This table holds density, mean nearest-neighbour distance and shear modulus for 9 crystals of space group R3m. The calculations used MACE-MPA-0 as implemented in MACE.

| crystal | density (g/cm³) | mean nearest-neighbour distance (Å) | shear modulus (GPa) |
|---|---|---|---|
| Y2Pt2SbAs | 9.207 | 2.79 | 32.7 |
| TaCoSi2Ge2 | 7.868 | 2.38 | 55.7 |
| CdSnTeSe | 6.404 | 2.99 | 14.3 |
| GeSnC3 | 5.961 | 1.93 | 52.1 |
| GeTe | 5.815 | 2.84 | 14.9 |
| Al7GaNi4 | 4.487 | 2.45 | 48.2 |
| GaAlAs2 | 4.356 | 2.48 | 34.3 |
| B12SbP | 3.420 | 1.81 | 107.7 |
| Al8SbP7 | 2.665 | 2.39 | 39.8 |

Crystals with a larger mean nearest-neighbour distance mostly have a lower shear modulus. Not all crystals follow this. TaCoSi2Ge2 has a larger mean nearest-neighbour distance than GeSnC3, 2.38 Å against 1.93 Å. Its shear modulus, 55.7 GPa, is still higher than the 52.1 GPa of GeSnC3.